### Calculated values of minimum direct gap and effective electron mass: crystals that contain magnesium

The following values of minimum direct gap and effective electron mass for 9 crystals that contain magnesium are calculated, not measured. The calculations used r2SCAN as implemented in VASP. Structural relaxation was carried out separately, with PBE, before these values were calculated.

```
crystal     structure  minimum direct gap (eV)  electron mass (mₑ)
MgCd4O5           R3m                      0.3                 0.1
MgZn5O6            Cm                      1.5                 0.2
MgCdSn2O6          Cm                      1.7                 0.3
Mg3Zn5Te8          Pm                      2.0                 0.2
Mg6ZnCdO8        C2/m                      3.2                 0.4
Mg4ZrSiO8        C2/m                      3.8                 0.5
Mg4SiGeO8        C2/m                      4.0                 0.4
Mg4NbAlO8         I-4                      4.1                 5.1
MgSc6HfO12         C2                      4.5                 0.8
```

Of the crystals listed, MgSc6HfO12 has the largest minimum direct gap (4.5 eV) and MgCd4O5 the smallest (0.3 eV). As a rule, though not always, a larger minimum direct gap comes with a larger effective electron mass. The tendency does not hold for Mg3Zn5Te8 and MgCdSn2O6. Although Mg3Zn5Te8 has a larger minimum direct gap (2.0 eV, against 1.7 eV for MgCdSn2O6), its effective electron mass of 0.2 mₑ is smaller than the 0.3 mₑ of MgCdSn2O6. Crystals that contain cadmium, of which there are 3, have a mean minimum direct gap of 1.7 eV. The rest average 3.3 eV.